# Overview of ionisation energy, band gap and energy above the bulk for sheets that contain chlorine

The table below gives the ionisation energy, band gap and energy above the bulk of 18 sheets that contain chlorine, all calculated with PBE+D3(BJ) in VASP.

| crystal | form | ionisation energy (eV) | band gap (eV) | energy above the bulk (J/m²) |
|---|---|---|---|---|
| CuTe2Cl | 2 layers | 5.028 | 0.61 | 0.455 |
| Re3S4Cl | 2 layers | 6.663 | 1.36 | 0.401 |
| Bi2BrClO2 | 2 layers | 7.229 | 2.41 | 0.367 |
| PdPtCl4 | 2 layers | 6.280 | 1.06 | 0.365 |
| ZrCl2 | 3 layers | 3.929 | 0.84 | 0.329 |
| ZrNCl | 2 layers | 6.588 | 1.84 | 0.288 |
| GaTeCl | single layer | 6.487 | 2.30 | 0.260 |
| Zr2TiSnN4Cl4 | 2 layers | 6.599 | 1.34 | 0.249 |
| MnPbI2Cl2 | single layer | 5.989 | 1.93 | 0.215 |
| CuCl2 | single layer | 6.597 | 0.23 | 0.214 |
| ZnCdCl4 | 3 layers | 7.794 | 3.85 | 0.209 |
| Mg2ZnCl6 | 2 layers | 7.962 | 4.88 | 0.208 |
| MgCdCl4 | 2 layers | 7.894 | 4.10 | 0.200 |
| CdCl2 | 3 layers | 7.960 | 3.65 | 0.200 |
| ZnCd3Cl8 | 2 layers | 7.885 | 3.79 | 0.198 |
| ScCl3 | 2 layers | 8.124 | 3.81 | 0.189 |
| NaBiCl4 | single layer | 7.564 | 2.86 | 0.177 |
| LuYCl6 | single layer | 8.319 | 5.12 | 0.159 |

The energy above the bulk is highest for CuTe2Cl, at 0.455 J/m², and lowest for LuYCl6, at 0.159 J/m². In most cases a higher ionisation energy goes with a lower energy above the bulk, although there are exceptions.

Re3S4Cl has a higher ionisation energy than MnPbI2Cl2 (6.663 eV against 5.989 eV), but its energy above the bulk, 0.401 J/m², is higher than that of MnPbI2Cl2, 0.215 J/m². With an ionisation energy of 6.663 eV, Re3S4Cl is very close to CuCl2 at 6.597 eV. Their energy above the bulk is another matter, at 0.401 J/m² and 0.214 J/m² respectively.